The following table summarizes the density and mean nearest-neighbour distance of 19 crystals of space group P2_1/m, as calculated with VASP at the LDA level. Unlike the other columns, the mean atomic mass is determined by the composition alone and was not calculated.

| crystal | density (g/cm³) | mean atomic mass (u) | mean nearest-neighbour distance (Å) |
|---|---|---|---|
| TiS3 | 3.5 | 36.0 | 2.2383 |
| HfGeO4 | 8.0 | 52.5 | 1.8497 |
| TiMoSi2 | 5.9 | 50.0 | 2.4922 |
| Pb3TeSe2 | 8.6 | 151.2 | 3.0570 |
| Zn2Co4AgAu | 11.3 | 83.9 | 2.4918 |
| TiTaSi4 | 6.7 | 56.9 | 2.4854 |
| Ti2NiCu | 7.0 | 54.5 | 2.4753 |
| YSc2N3 | 5.1 | 36.8 | 2.2328 |
| Co3Rh | 10.6 | 69.9 | 2.3975 |
| Si5Sn | 3.3 | 43.2 | 2.3720 |
| Si7Sn | 3.1 | 39.4 | 2.3678 |
| BiSbTe3 | 7.3 | 142.7 | 3.0105 |
| HfSnO4 | 9.0 | 60.2 | 2.0402 |
| TiVCo2Si2 | 6.4 | 45.5 | 2.3217 |
| V2O5 | 4.0 | 26.0 | 1.7002 |
| GeSn2N4 | 5.9 | 52.3 | 1.9099 |
| Ge2SiN4 | 4.7 | 32.8 | 1.7680 |
| HfTiSi2 | 7.6 | 70.6 | 2.5011 |
| Ti2CuIr | 10.4 | 87.9 | 2.5215 |

On the whole, crystals with a larger mean nearest-neighbour distance are found to have a higher mean atomic mass. Contrary to this tendency, TiMoSi2 has a larger mean nearest-neighbour distance than HfSnO4 (2.4922 Å against 2.0402 Å), while its mean atomic mass is lower (50.0 u against 60.2 u). The largest mean nearest-neighbour distance in the table is found for Pb3TeSe2 (3.0570 Å), and the smallest for V2O5 (1.7002 Å). Volumes obtained with LDA are usually slightly smaller than measured ones, so that the densities are slightly too high.